Computed density and volume per atom: crystals that contain indium

Below are density and volume per atom of 12 crystals that contain indium, all computed with PBE using VASP.

```
crystal        structure  density (g/cm³)  volume per atom (Å³)
CrInH2O4              Pm              5.3                   9.2
Al3In             I4/mmm              4.2                  19.2
InAu9SnSb           P4mm             15.1                  19.5
AlGa2InP4          P-42m              3.8                  22.1
In2Cu2Se3S            C2              5.3                  24.5
InCuSn2            P-6m2              7.0                  24.5
Ga3InAs4              Cm              5.1                  25.2
GaInAs2            P-4m2              5.2                  26.6
GaInTeSe            Fmmm              5.5                  29.4
Al2Ga2InSb5          R3m              4.9                  31.4
Al2Ga5In3Sb10         Pm              5.1                  32.0
K2InAuI6          P4/mmm              4.5                  42.1
```

- Of all entries, InAu9SnSb has the highest density, at 15.1 g/cm³, and AlGa2InP4 the lowest, at 3.8 g/cm³.
- No clear link between the density and the volume per atom appears here.
- In g/cm³, the density equals 1.6605 times the mean atomic mass in u over the volume per atom in Å³.
- Averaged over the 3 crystals that contain antimony, the density is 8.4 g/cm³. For the rest it is 5.1 g/cm³.
- Similar density, different volume per atom: CrInH2O4 has 5.3 g/cm³ and 9.2 Å³, GaInAs2 has 5.2 g/cm³ and 26.6 Å³.